## A table of volume per atom, density and formation energy for crystals of space group P3m1

We calculated the volume per atom, density and formation energy of 12 crystals of space group P3m1 with rev-vdW-DF2, using Quantum ESPRESSO 7.5, and collected the results in the table below. The mean atomic mass is set by the formula alone, not by the calculations.

```
crystal	volume per atom (Å³)	mean atomic mass (u)	density (g/cm³)	formation energy (eV/atom)
Al2B4P3N3	11.97	19.3	2.68	0.00
Ga3B3As2N4	12.52	37.3	4.95	0.22
Al2CuGeTe5	25.38	92.0	6.02	-0.21
Mo4Te2SeS5	19.96	73.2	6.09	-0.74
Ge2As2Te5	27.79	103.7	6.20	-0.05
GaGe2SbTe5	28.28	108.3	6.36	-0.12
ZrGe2PbTe5	30.55	120.2	6.53	-0.39
Zr2WSnTe8	29.22	125.5	7.13	-0.39
Ta2Mo2Se7S	21.01	94.9	7.50	-0.79
Si2Pb3C3	17.81	89.2	8.32	0.52
Cu2Ag5Sn5	20.37	105.0	8.56	0.15
W2Te3Se	24.31	138.2	9.44	-0.13
```

On the whole, the volume per atom and the mean atomic mass rise together, though not in every case. Al2CuGeTe5 and Cu2Ag5Sn5 go against this. Al2CuGeTe5 has the larger volume per atom (25.38 Å³ against 20.37 Å³), yet its mean atomic mass is lower (92.0 u against 105.0 u).

The mean volume per atom is 26.50 Å³ among the 7 crystals that contain tellurium and 16.74 Å³ among the others. The range of volume per atom runs from 11.97 Å³ for Al2B4P3N3 up to 30.55 Å³ for ZrGe2PbTe5.